Calculated substitution energy and distance to the site's neighbours for tin-doped crystals

This table gives 17 tin-doped crystals with their substitution energy and distance to the site's neighbours, calculated in VASP with r2SCAN.

| crystal | crystal structure | defect | substitution energy (eV) | mean distance to neighbours (Å) |
|---|---|---|---|---|
| Ta2Si | I4/mcm | Sn-doped, cell of 24 atoms | 2.7 | 3.05 |
| In3SbAs2 | P3m1 | Sn-doped, cell of 24 atoms | 0.8 | 2.78 |
| TiPdGe | P-62m | Sn-doped, cell of 27 atoms | 0.8 | 2.70 |
| Zn3P2 | Ia-3 | Sn-doped, cell of 40 atoms | 1.9 | 2.65 |
| GaInAs2 | R3m | Sn-doped, cell of 28 atoms | 1.2 | 2.63 |
| CoSi | P2_13 | Sn-doped, cell of 32 atoms | 2.6 | 2.62 |
| CrSi2 | P6_422 | Sn-doped, cell of 27 atoms | 2.8 | 2.60 |
| Al5As2P3 | R3m | Sn-doped, cell of 30 atoms | 2.9 | 2.60 |
| Al2Cu | antifluorite | Sn-doped, cell of 24 atoms | 0.6 | 2.56 |
| Si2GeC | P3m1 | Sn-doped, cell of 36 atoms | 1.7 | 2.44 |
| Nb2WSi3C6 | P3m1 | Sn-doped, cell of 48 atoms | 6.5 | 2.35 |
| ZrTiCN | R3m | Sn-doped, cell of 28 atoms | 6.1 | 2.28 |
| RuBiO3 | R3c | Sn-doped, cell of 30 atoms | -0.4 | 2.25 |
| Ga2InN3 | P6_3mc | Sn-doped, cell of 36 atoms | 2.2 | 2.11 |
| GaIn5N6 | P31m | Sn-doped, cell of 36 atoms | 0.7 | 2.11 |
| InF3 | R-3c | Sn-doped, cell of 32 atoms | 1.8 | 2.08 |
| MnGeO3 | R-3 | Sn-doped, cell of 40 atoms | 0.4 | 2.06 |

Here substitution energy says little about distance to the site's neighbours. Distance to the site's neighbours averages 2.17 Å over the 3 crystals that contain nitrogen and 2.53 Å over the remaining ones. The defect energies are for neutral defects, with atoms exchanged with the pure elements.